**Comparing lattice parameter a, band gap and density across crystals of space group P-4m2 that contain nitrogen**

The following table covers 9 crystals of space group P-4m2 that contain nitrogen. It shows their calculated lattice parameter a, band gap and density, obtained with AM05 in VASP. The mean atomic mass follows from the formula alone. No calculation of the crystal is needed for it.

| crystal | mean atomic mass (u) | a (Å) | band gap (eV) | density (g/cm³) |
|---|---|---|---|---|
| CsYCdN2 | 72 | 4.181 | 0.3 | 5.0 |
| RbYCdN2 | 63 | 4.169 | 0.2 | 4.5 |
| KYCdN2 | 54 | 4.156 | 0.2 | 4.0 |
| In3BP2N2 | 56 | 3.534 | 0.0 | 5.6 |
| Ga3BP2N2 | 39 | 3.346 | 0.3 | 4.8 |
| Al3BP2N2 | 23 | 3.321 | 0.2 | 2.9 |
| ScAlN2 | 25 | 3.255 | 2.1 | 3.4 |
| GaAlN2 | 31 | 3.141 | 2.9 | 4.7 |
| AlBN2 | 16 | 2.794 | 2.9 | 3.4 |

Sorting the rows by lattice parameter a reveals a pattern. Crystals whose lattice parameter a is larger tend to have a mean atomic mass that is higher, though not in every case. Not every pair fits. Compare Al3BP2N2 (lattice parameter a 3.321 Å, mean atomic mass 23 u) with GaAlN2 (lattice parameter a 3.141 Å, mean atomic mass 31 u). The lattice parameter a is larger for Al3BP2N2, and yet the mean atomic mass is lower. Down the group, the lattice parameter a increases at every step: Al3BP2N2 3.321 Å, Ga3BP2N2 3.346 Å, In3BP2N2 3.534 Å. Of the crystals in the table, 3 contain cadmium. These have a mean lattice parameter a of 4.169 Å. The other crystals have a mean of 3.232 Å. The largest lattice parameter a in this set belongs to CsYCdN2, and the smallest lattice parameter a belongs to AlBN2. Their values are 4.181 Å and 2.794 Å.